Band gaps for a set of crystals that contain boron

For 10 crystals that contain boron, the band gaps were calculated with PBE0@PBE using GPAW. The results are given below. All structures were relaxed with PBE+D3(BJ) before these calculations. Unlike the other columns, the mean atomic mass follows directly from the formula. Calculations of this kind say nothing about whether each of these crystals can be prepared. Several are hypothetical.

```
crystal            mean atomic mass (u)  band gap (eV)
AlB7N8 (Cmm2)                     13.42           6.07
AlB2N3 (P6_3/mmc)                 15.10           4.60
AlB7N8 (Amm2)                     13.42           4.52
AlGaB2N4 (P-6m2)                  21.79           4.37
Al2BAsN4 (Cm)                     24.47           2.28
GaB5P2N4 (Amm2)                   20.15           1.84
InBAsN (P-6m2)                    53.64           1.69
GaBAsN (P-6m2)                    42.37           1.62
AlBAsN (P-6m2)                    31.68           1.56
AlBPN (P-6m2)                     20.69           0.98
```

Crystals with a larger band gap tend to have a lower mean atomic mass. The tendency does not hold for InBAsN and AlBPN. The band gap of InBAsN is larger, 1.69 eV against 0.98 eV, but its mean atomic mass, 53.64 u, is higher than that of AlBPN, 20.69 u.

One more deviation occurs between AlGaB2N4 and GaB5P2N4. Despite the larger band gap of AlGaB2N4 (4.37 eV, compared with 1.84 eV for GaB5P2N4), its mean atomic mass is higher: 21.79 u against 20.15 u. AlB7N8 (Cmm2) shows the largest band gap, 6.07 eV, while AlBPN shows the smallest band gap, 0.98 eV.